### Calculated volume per atom and density of states near the Fermi level of crystals that contain copper

The table gives volume per atom and density of states near the Fermi level for 10 crystals that contain copper, calculated with optB88-vdW in VASP.

| crystal | structure | volume per atom (Å³) | DOS within 0.2 eV of the Fermi level (states/eV per atom) |
|---|---|---|---|
| CdCu | CsCl type | 16.34 | 0.3 |
| GaCu6Pb | Pmm2 | 14.41 | 0.3 |
| Cu2Ge | P-62m | 13.91 | 0.3 |
| SrCuAgGe2 | I-4m2 | 20.44 | 0.3 |
| Al2CuRh | Heusler | 13.50 | 0.4 |
| Cu3Pt | Cu3Au type | 12.96 | 0.4 |
| CuAuSn8 | C222 | 25.54 | 0.5 |
| SrCuPdGe2 | I-4m2 | 19.63 | 0.5 |
| Zr2CuSb3 | P-4m2 | 22.47 | 0.6 |
| Cu2Rh | CdI2 type | 12.83 | 0.9 |

The density of states near the Fermi level and the volume per atom appear unrelated across this table.